Calculated band gaps of crystals of space group C2

Calculated band gaps are given for 16 crystals of space group C2, using HSE03 as implemented in VASP. Before the present calculations, each structure was relaxed with PBEsol. The formula alone determines the mean atomic mass listed in the table.

| crystal | mean atomic mass (u) | band gap (eV) |
|---|---|---|
| SiGeO4 | 27 | 5.7 |
| Hf3GeO8 | 61 | 5.8 |
| Te2Se | 111 | 0.4 |
| ZrTiO4 | 34 | 4.9 |
| Al6SbAs2P3 | 44 | 1.5 |
| Rb2NaTi2AgO6 | 41 | 3.8 |
| TeSe2 | 95 | 0.5 |
| Si3GeO8 | 24 | 6.4 |
| GeSnO4 | 43 | 3.9 |
| ZrSnO4 | 46 | 4.0 |
| Si2GeO6 | 25 | 6.4 |
| ZrHfO4 | 56 | 5.8 |
| Si4GeSnO12 | 28 | 5.3 |
| TiGe2O6 | 32 | 5.7 |
| Ca2SiGeSn2O10 | 36 | 4.5 |
| YScSi2O7 | 27 | 6.4 |

In general, band gap falls as mean atomic mass rises in this set. This does not hold for Hf3GeO8 and Ca2SiGeSn2O10: Hf3GeO8 has the higher mean atomic mass (61 u against 36 u), but its band gap is larger (5.8 eV against 4.5 eV). On average, band gap is 5.3 eV for the 13 crystals that contain oxygen and 0.8 eV for the rest. Calculations of this kind do not show whether all of these crystals can be made, and some exist only on paper.